Results for crystals that contain lead: minimum direct gap and effective electron mass

Listed below are 8 crystals that contain lead with their minimum direct gap and effective electron mass. All values were calculated with PBE in GPAW. The crystal structures had been relaxed with rev-vdW-DF2 before these calculations were made.

```
crystal           minimum direct gap (eV)  electron mass (mₑ)
PbI2 (R-3m)                         2.212                0.34
CdPbCl4 (P2/m)                      3.619                0.72
PbBr2 (R-3m)                        2.509                0.45
CdPbO2 (P4/nmm)                     1.658                0.50
CdPbBr4 (P2/m)                      3.007                0.68
CdPbO2 (P4mm)                       1.679                0.71
GePbO2 (Cmc2_1)                     1.751                0.35
Sc4PbTe7 (P-3m1)                    0.887                0.75
```

The effective electron mass ranges from 0.34 mₑ for PbI2 to 0.75 mₑ for Sc4PbTe7. No clear relation between the minimum direct gap and the effective electron mass can be seen in this table.

A mean effective electron mass of 0.65 mₑ is found for the 4 crystals that contain cadmium, compared with 0.47 mₑ for the rest. For CdPbO2 (P4/nmm) and CdPbO2 (P4mm), the minimum direct gap is nearly the same, 1.658 eV against 1.679 eV. Their effective electron masses, however, are clearly different, 0.50 mₑ against 0.71 mₑ.